**Mean nearest-neighbour distance and band gap computed for a set of crystals of space group R-3m that contain sulfur**

Each of the 9 crystals of space group R-3m that contain sulfur in the table was calculated with r2SCAN in GPAW, and the table gives the resulting mean nearest-neighbour distance and band gap.

```
crystal  mean nearest-neighbour distance (Å)  band gap (eV)
Cd2TeS                                2.8382           0.00
Ga2TeS                                2.7304           0.00
Ge2TeS                                2.7914           0.25
Hf3SnS8                               2.5575           0.33
HgPbS2                                2.8389           0.36
HfSn3S8                               2.5696           1.06
YTlS2                                 2.8741           1.75
NaCrS2                                2.5356           1.76
Ba2TeS                                3.3272           1.92
```

No clear connection between mean nearest-neighbour distance and band gap can be seen among these crystals. For Hf3SnS8 and NaCrS2, the mean nearest-neighbour distance is nearly equal (2.5575 Å against 2.5356 Å), whereas the band gap differs markedly (0.33 eV against 1.76 eV).